**Crystals that contain silicon: formation energy and volume per atom**

Listed: formation energy and volume per atom of 12 crystals that contain silicon, computed with PBE in VASP 6.6.1. The mean atomic mass is given by the chemical formula alone and was not calculated.

| crystal | structure | mean atomic mass (u) | formation energy (eV/atom) | volume per atom (Å³) |
|---|---|---|---|---|
| Si7Ge4C3 | R3m | 37 | 0.33 | 16.5 |
| TiVSi2 | Pmm2 | 39 | −0.41 | 13.8 |
| V2CuSi4 | Cmcm | 40 | −0.31 | 13.0 |
| BaLi2Si | Pmmn | 45 | −0.28 | 24.8 |
| Cs2Na2SiO4 | P-1 | 45 | −2.00 | 19.1 |
| Ta2Si3C5 | P3m1 | 51 | −0.05 | 12.0 |
| SmScFe4Si4 | Pma2 | 53 | −0.57 | 14.1 |
| CoNiIrSi6 | Imm2 | 53 | −0.46 | 13.9 |
| PrMn6Si2Ge4 | P6/mmm | 63 | −0.27 | 14.6 |
| Co3Mo2Si | P6_3/mmc | 66 | −0.30 | 12.1 |
| TiPtRuSi2 | I-4m2 | 80 | −0.63 | 15.3 |
| Ir2Si3 | P-3m1 | 94 | −0.45 | 14.8 |

The volume per atom ranges from 12.0 Å³ for Ta2Si3C5 to 24.8 Å³ for BaLi2Si. No consistent trend links the formation energy to the volume per atom across these crystals.